For 8 point defects in crystals that contain phosphorus, outward shift of the neighbours and defect formation energy were calculated with PBEsol, using the unnamed plane-wave code. The results are collected below.

| crystal | crystal structure | defect | mean outward shift of neighbours (Å) | defect formation energy (eV) |
|---|---|---|---|---|
| K4ZnP2 | R-3m | Zn vacancy, +1% biaxial strain in the (0001) plane, cell of 27 atoms | −1.01 | 1.8 |
| Al6Sb3AsP2 | Pmm2 | Sb vacancy (site 3 of 3), cell of 47 atoms | −0.32 | 2.7 |
| Al4PN3 | P-43m | N-on-P antisite, cell of 64 atoms | −0.28 | −3.3 |
| Ga3In2P3S3 | Pmm2 | P vacancy (next to 4 Ga), cell of 32 atoms | −0.25 | 3.3 |
| Al2In3P5 | Imm2 | P vacancy (site 1 of 3), cell of 29 atoms | −0.22 | 2.9 |
| Al5As3P2 | R3m | P vacancy (site 2 of 2), cell of 39 atoms | −0.18 | 3.9 |
| LaRu4P12 | Im-3 | Ru-on-P antisite, cell of 34 atoms | 0.03 | 3.3 |
| MnFeP2 | Pmn2_1 | P-on-Mn antisite, cell of 32 atoms | 0.10 | 3.5 |

For most crystals, the higher the defect formation energy, the larger the outward shift of the neighbours. The Zn vacancy in K4ZnP2 and the N-on-P antisite in Al4PN3 go against this. The Zn vacancy in K4ZnP2 has the higher defect formation energy (1.8 eV against −3.3 eV), yet its outward shift of the neighbours, −1.01 Å, is smaller than that of the N-on-P antisite in Al4PN3, −0.28 Å. The highest defect formation energy belongs to the P vacancy in Al5As3P2 with 3.9 eV, the lowest defect formation energy to the N-on-P antisite in Al4PN3 with −3.3 eV. Each defect is neutral. Its energy assumes that atoms are exchanged with the pure elements.